# Table of mean nearest-neighbour distance and surface energy for films with (001) faces that contain copper

Below are 11 films with (001) faces that contain copper. For each, the mean nearest-neighbour distance and surface energy are given. The values come from PET-OMat-S calculations in UPET.

```
crystal,crystal structure,film,mean nearest-neighbour distance (Å),surface energy (J/m²)
CuS2(001),Pa-3,11.4 Å,2.17,0.149
CuS(001),Cmcm,5.5 Å,2.19,0.664
Co2Cu(001),P2/m,6.2 Å,2.43,1.691
CuSe2(001),Pa-3,12.1 Å,2.43,0.145
CoCu(001),Pmmn,15.0 Å,2.45,1.804
NiCu(001),C2/m,8.5 Å,2.46,1.959
Ni2Cu3(001),Immm,19.0 Å,2.46,2.422
Cu(001),fcc,5.4 Å,2.53,1.615
AlCu(001),Pmmn,5.2 Å,2.54,1.239
TiCu(001),P4/nmm,17.8 Å,2.59,2.377
Rb2CuBr2Cl2(001),Cmce,7.1 Å,2.63,0.084
```

The mean nearest-neighbour distance ranges from 2.17 Å for CuS2(001) to 2.63 Å for Rb2CuBr2Cl2(001). There is no clear link between the mean nearest-neighbour distance and the surface energy in these data.